## Crystals that contain calcium: minimum optical phonon frequency and mean nearest-neighbour distance

We run the unnamed code with PBEsol on 9 crystals that contain calcium and report their calculated minimum optical phonon frequency and mean nearest-neighbour distance in the table.

| crystal | min. optical phonon at Γ (cm⁻¹) | mean nearest-neighbour distance (Å) |
|---|---|---|
| Ca2HfTiO6 (P4/mmm) | −192 | 2.1012 |
| Ca3ZnO4 (P4/mmm) | −163 | 2.2128 |
| BaCaTi2O6 (R3m) | −123 | 2.0142 |
| BaCaSn2O6 (Amm2) | −90 | 2.1433 |
| Ca3SiSe (Imma) | −65 | 2.8239 |
| CaTeO4 (Cmcm) | 35 | 1.9070 |
| Ca3HgO4 (P4/mmm) | 74 | 2.3541 |
| CaTi2PbO6 (Pmm2) | 81 | 1.9584 |
| Ca3CdO4 (P4/mmm) | 99 | 2.3482 |

In this table, the mean nearest-neighbour distance and the minimum optical phonon frequency show no clear relation. The phonon table uses negative numbers for imaginary frequencies. Each of these signals that the structure, as given, is not stable in this form.